**Summary of outward shift of the neighbours and maximum gap near the Fermi level for point defects in crystals that contain arsenic**

This table holds calculated outward shift of the neighbours and maximum gap near the Fermi level for 7 point defects in crystals that contain arsenic, obtained with PBE in GPAW.

```
crystal      crystal structure                                                                       defect  mean outward shift of neighbours (Å)  max. gap near the Fermi level (eV)
BAs                      I-4m2  B-on-As antisite, −0.8% biaxial strain in the (001) plane, cell of 32 atoms                                  -0.3                               1.051
AlAs                  wurtzite                                                 As vacancy, cell of 35 atoms                                  -0.2                               0.726
Al2AsP                     R3m                    P-on-Al antisite (next to 3 As and 1 P), cell of 64 atoms                                   0.1                               0.711
AlGa2As3                  P3m1                            Al-on-Ga antisite (site 2 of 4), cell of 36 atoms                                   0.0                               0.600
Al5GaAs6                    Cm                                   As vacancy (site 4 of 6), cell of 35 atoms                                  -0.1                               0.441
AlGa3In2As6                 C2                                   In vacancy (site 2 of 2), cell of 35 atoms                                   0.1                               0.393
GaAs                     I-4m2          Ga vacancy, −2% biaxial strain in the (001) plane, cell of 31 atoms                                  -0.3                               0.212
```

The outward shift of the neighbours and the maximum gap near the Fermi level did not appear to be related in any clear way here.